### Calculated minimum direct gaps of crystals that contain tantalum

The table lists the minimum direct gaps of 8 crystals that contain tantalum, calculated with rSCAN in Quantum ESPRESSO 7.5. A prior relaxation with PBEsol provided the crystal structures for these calculations. Unlike the other columns, the mean atomic mass comes directly from the formula, not from the calculations.

```
crystal	structure	mean atomic mass (u)	minimum direct gap (eV)
TaNbO5	Pmm2	51	3.1
Cs3TaNb2O9	P4mm	61	3.0
Li3TaNb2O9	Cm	35	3.7
KTaO3	cubic perovskite	54	2.9
TaVO5	I4mm	45	0.4
TaNbO5	I4mm	51	1.6
Na3TaNb2O9	Amm2	39	2.9
Rb3TaNb2O9	Cm	51	3.0
```

In this table, minimum direct gap and mean atomic mass show no clear relation. The minimum direct gap ranges from 0.4 eV for TaVO5 to 3.7 eV for Li3TaNb2O9.